## Computed work function, density of states near the Fermi level and surface energy for a set of films with (110) faces

The table below lists the work function, density of states near the Fermi level and surface energy of 11 films with (110) faces. All values were calculated with PBEsol in Quantum ESPRESSO.

| crystal | crystal structure | film | work function (eV) | DOS within 0.2 eV of the Fermi level (states/eV per atom) | surface energy (J/m²) |
|---|---|---|---|---|---|
| Ta2W2Mo3(110) | C2/m | 8.7 Å | 4.55 | 0.765 | 3.5 |
| ZrC(110) | rock salt | 6.6 Å | 3.06 | 0.249 | 3.4 |
| NbC(110) | rock salt | 6.3 Å | 4.06 | 0.409 | 3.4 |
| TiN(110) | rock salt | 6.0 Å | 3.33 | 0.520 | 3.1 |
| RuMoSi(110) | half-Heusler | 6.1 Å | 4.39 | 0.946 | 2.7 |
| Ta(110) | bcc | 18.6 Å | 4.85 | 1.303 | 2.6 |
| AlCo(110) | CsCl type | 10.0 Å | 4.97 | 0.584 | 2.4 |
| NiCu3Ru(110) | I4mm | 5.3 Å | 4.94 | 1.193 | 2.3 |
| TiAl2Co2(110) | I4mm | 7.9 Å | 4.59 | 0.847 | 2.1 |
| MgRh(110) | CsCl type | 8.7 Å | 4.31 | 0.915 | 1.7 |
| ZrAlC2(110) | P4/mmm | 9.1 Å | 4.21 | 0.606 | 1.3 |

In most cases, a higher density of states near the Fermi level goes together with a larger work function. One exception: RuMoSi(110) has a higher density of states near the Fermi level than AlCo(110) (0.946 states/eV per atom against 0.584 states/eV per atom), while the work function of RuMoSi(110) is smaller (4.39 eV against 4.97 eV).